### Calculated surface energy and work function for films with (10-10) faces

The table below lists 11 films with (10-10) faces. For each crystal it gives the surface energy and work function. All values were calculated with PBE in SIESTA.

| crystal | crystal structure | film | surface energy (J/m²) | work function (eV) |
|---|---|---|---|---|
| Ti(10-10) | P6/mmm | 14.5 Å | 2.607 | 2.841 |
| NbC(10-10) | NiAs type | 10.8 Å | 2.596 | 3.171 |
| Hf2TiC3(10-10) | P-3m1 | 11.2 Å | 3.908 | 3.336 |
| TaNb2N3(10-10) | P-62m | 8.9 Å | 2.669 | 3.670 |
| HfW5N6(10-10) | P-31m | 13.0 Å | 2.497 | 3.890 |
| CuSn(10-10) | NiAs type | 10.9 Å | 0.924 | 4.173 |
| GaAg2(10-10) | P-62m | 6.8 Å | 0.850 | 4.337 |
| CoGe2(10-10) | CdI2 type | 5.3 Å | 0.420 | 4.492 |
| MoN(10-10) | P6_3/mmc | 12.4 Å | 2.074 | 4.591 |
| LiTiS2(10-10) | P-3m1 | 8.8 Å | 0.629 | 4.622 |
| CoNiTe4(10-10) | P-3m1 | 13.3 Å | 0.639 | 4.726 |

Which crystal has the largest work function? The answer is CoNiTe4(10-10), with 4.726 eV. The smallest work function is found for Ti(10-10), with 2.841 eV. Now compare the work function with the surface energy. Crystals with a larger work function mostly have a lower surface energy. This is a tendency, not a strict rule. Here is one exception. The work function of Hf2TiC3(10-10) is 3.336 eV, and that of Ti(10-10) is 2.841 eV. So Hf2TiC3(10-10) has the larger work function. But the surface energy of Hf2TiC3(10-10) is higher: 3.908 J/m², compared with 2.607 J/m² for Ti(10-10). Here is one more case that does not follow the tendency. It concerns TaNb2N3(10-10) and NbC(10-10). TaNb2N3(10-10) has a larger work function than NbC(10-10) (3.670 eV and 3.171 eV). But TaNb2N3(10-10) has a higher surface energy (2.669 J/m² and 2.596 J/m²). Compare MoN(10-10) and LiTiS2(10-10). Their work function is almost the same, 4.591 eV and 4.622 eV. Their surface energy is clearly different, 2.074 J/m² and 0.629 J/m².